Substitution energy, change in volume per atom and distance to the site's neighbours calculated for point defects in crystals that contain indium

The table lists the substitution energy, change in volume per atom and distance to the site's neighbours of 10 point defects in crystals that contain indium, as calculated with r2SCAN in the unnamed code.

| crystal | crystal structure | defect | substitution energy (eV) | change in volume (%) | mean distance to neighbours (Å) |
|---|---|---|---|---|---|
| Sc9ZrIn2 | P4/mmm | Y-doped, cell of 24 atoms | 0.32 | 1.286 | 3.26 |
| Ga3InSb4 | R3m | Hg-doped, cell of 32 atoms | 0.95 | 0.814 | 2.76 |
| In | I4/mmm | Pb-doped, cell of 27 atoms | 0.03 | 0.692 | 3.37 |
| GaInTe2 | I4/mcm | Ge-doped, cell of 32 atoms | 1.23 | 0.140 | 2.70 |
| Ga2In6As7P | Pm | Ge-doped, cell of 32 atoms | 1.47 | 0.069 | 2.60 |
| La2GaIn | P4/mmm | Zn-doped, cell of 32 atoms | 0.47 | 0.001 | 3.29 |
| AlIn3B2Sb6 | C222 | Sn-doped, cell of 24 atoms | 0.56 | -0.233 | 2.32 |
| InNi | P6/mmm | Ag-doped, cell of 36 atoms | 1.74 | -0.256 | 2.63 |
| BaIn9Ir2 | P6/mmm | Ru-doped, cell of 24 atoms | 0.33 | -0.257 | 2.78 |
| Y3In2N5 | R-3m | Zn-doped, cell of 30 atoms | 1.69 | -0.847 | 2.38 |

The substitution energy is mostly lower where the distance to the site's neighbours is larger. This tendency is not followed by Ag-doped InNi and Sn-doped AlIn3B2Sb6. Although Ag-doped InNi has the larger distance to the site's neighbours (2.63 Å against 2.32 Å), its substitution energy is higher (1.74 eV against 0.56 eV). Among the crystals listed, Ag-doped InNi has the highest substitution energy, at 1.74 eV, and Pb-doped In the lowest, at 0.03 eV.

All defects are neutral. Their energies are given for atoms exchanged with the pure elements.